### Calculated maximum zone-centre phonon frequency without LO shift, refractive index and volume per atom for crystals of three elements

This memo reports maximum zone-centre phonon frequency without LO shift, refractive index and volume per atom for 12 crystals of three elements. All values come from PBEsol calculations in the unnamed code.

```
crystal         structure  max. phonon at Γ, no LO shift (cm⁻¹)  long-wavelength refractive index  volume per atom (Å³)
YNbO4                C2/m                                835.64                              2.08                  15.1
LiHS                 Ama2                               2528.86                              1.81                  15.2
MgSnO3                R-3                                615.06                              1.98                  11.3
CaMgC4               Cmmm                               1946.71                              2.00                  14.8
Mg2SeS             Pmn2_1                                339.26                              2.11                  24.3
VCu3S4              P-43m                                450.73                              2.75                  18.8
TiZnN2               P3m1                                698.86                              3.50                  10.4
BaTiO3   cubic perovskite                                467.13                              2.59                  12.5
ZrTiO4             I4_1md                                786.21                              2.52                  11.5
CdSiO3                R-3                                758.47                              2.05                  10.3
AlCuSe2              R-3m                                373.54                              2.82                  21.6
YHO2               Pmn2_1                               2683.01                              1.93                  11.3
```

TiZnN2 has the highest refractive index in the table, at 3.50, and LiHS the lowest, at 1.81. Crystals with a higher refractive index mostly have a lower maximum zone-centre phonon frequency without LO shift. Compare TiZnN2 and Mg2SeS. The refractive index of TiZnN2 is higher, 3.50 against 2.11, yet its maximum zone-centre phonon frequency without LO shift of 698.86 cm⁻¹ is higher than the 339.26 cm⁻¹ of Mg2SeS. For the 3 crystals that contain titanium, the refractive index averages 2.87. The rest average 2.17. MgSnO3 and CaMgC4 have nearly the same refractive index, 1.98 and 2.00, but clearly different maximum zone-centre phonon frequencies without LO shift, 615.06 cm⁻¹ and 1946.71 cm⁻¹.